# Calculated Poisson's ratio, density, volume per atom and bulk modulus of crystals of space group P2

For 8 crystals of space group P2, the Poisson's ratio, density, volume per atom and bulk modulus were calculated in UPET at the PET-MAD-S 1.6+D3(BJ) level and are listed in the table.

\begin{tabular}{lrrrr}
\hline
crystal & Poisson's ratio & density (g/cm³) & volume per atom (Å³) & bulk modulus (GPa) \\
\hline
ZrHfCl8 & 0.24 & 3.37 & 27.27 & 12 \\
AlInAg2W4O16 & 0.35 & 7.81 & 11.94 & 111 \\
ZrHfBr4Cl4 & 0.24 & 4.05 & 29.95 & 12 \\
HfSnI8 & 0.24 & 5.46 & 39.89 & 13 \\
ZrHfI8 & 0.22 & 5.32 & 40.12 & 12 \\
ZrHfBr8 & 0.24 & 4.70 & 32.13 & 13 \\
Sc5AlIn2N8 & 0.22 & 5.53 & 11.14 & 207 \\
ZrTiCl8 & 0.25 & 2.69 & 26.09 & 13 \\
\hline
\end{tabular}

Of all entries, ZrHfI8 reaches the largest volume per atom with 40.12 Å³, while Sc5AlIn2N8 stays at 11.14 Å³, the smallest value listed. There is a general tendency for the bulk modulus to be lower in crystals where the volume per atom is larger. HfSnI8 goes against this tendency. Its volume per atom is larger than that of ZrHfCl8 (39.89 Å³ against 27.27 Å³), yet its bulk modulus is higher (13 GPa against 12 GPa). In the series ZrHfCl8 27.27 Å³, ZrHfBr8 32.13 Å³, ZrHfI8 40.12 Å³, each step down the group gives a higher volume per atom. Averaged over the 5 crystals that contain hafnium, the volume per atom is 33.87 Å³. For the rest it is 16.39 Å³.